This table collects calculated density, shear modulus and longitudinal speed of sound for 14 crystals of space group Imm2. The calculations used SevenNet-0 and were carried out in SevenNet 0.13.0. Unlike the other columns, the mean atomic mass follows from the formula alone.

| crystal | density (g/cm³) | shear modulus (GPa) | mean atomic mass (u) | longitudinal speed of sound (km/s) |
|---|---|---|---|---|
| HfAu7Pt | 17.9 | 12 | 194.7 | 2.93 |
| ZrHfW2Mo2 | 12.4 | 42 | 138.2 | 4.59 |
| Cd2PbTe2Se | 5.6 | 6 | 127.7 | 2.71 |
| AlGaTlSb3 | 5.6 | 13 | 111.1 | 3.31 |
| Hf2SiC | 11.2 | 62 | 99.3 | 4.53 |
| AlGa3InAs5 | 4.9 | 24 | 72.6 | 4.24 |
| Co3Pd | 9.6 | 56 | 70.8 | 4.94 |
| TaNb3N4 | 9.8 | 94 | 64.5 | 6.63 |
| HfTiRuN3 | 9.4 | 54 | 61.6 | 5.70 |
| Nb2SiS | 6.2 | 47 | 61.5 | 5.37 |
| ZrHfTiN3 | 8.8 | 108 | 59.9 | 6.97 |
| Zr2TaRuO8 | 6.6 | 62 | 49.4 | 6.46 |
| Mg4Cd3O7 | 4.6 | 33 | 39.0 | 5.68 |
| MgCo2O3 | 4.3 | 28 | 31.7 | 5.82 |

Ranked by longitudinal speed of sound, the crystals largely follow the same ranking in shear modulus, but the match is not exact. MgCo2O3 is an exception to this: its longitudinal speed of sound is higher than that of Hf2SiC (5.82 km/s against 4.53 km/s), yet its shear modulus is lower (28 GPa against 62 GPa). Splitting the table, the 3 crystals that contain nitrogen give a mean shear modulus of 85 GPa and the others a mean of 35 GPa.